### Crystals of space group Pm-3n: densities of states near the Fermi level

For 7 crystals of space group Pm-3n, the table gives the densities of states near the Fermi level, as calculated with LDA (VWN) in FLEUR MaX-R8.1. The crystal structures were relaxed beforehand with PBE. The column of mean atomic mass is derived from the formula alone.

```
crystal  DOS within 0.2 eV of the Fermi level (states/eV per atom)  mean atomic mass (u)
V3Pb                                                         1.403                    90
GaMo3                                                        0.459                    89
PtMo3                                                        0.944                   121
AgMo3                                                        0.750                    99
V3Ge                                                         1.508                    56
V3Sn                                                         1.513                    68
V3Si                                                         1.555                    45
```

Mean atomic mass and density of states near the Fermi level mostly run opposite: a higher mean atomic mass usually means a lower density of states near the Fermi level. Counterexample: PtMo3 and GaMo3. Mean atomic mass: 121 u and 89 u. Density of states near the Fermi level: 0.944 states/eV per atom and 0.459 states/eV per atom. So PtMo3 has the higher mean atomic mass and yet the higher density of states near the Fermi level. Down the group, the density of states near the Fermi level has no steady direction: V3Si 1.555 states/eV per atom, V3Ge 1.508 states/eV per atom, V3Sn 1.513 states/eV per atom, V3Pb 1.403 states/eV per atom.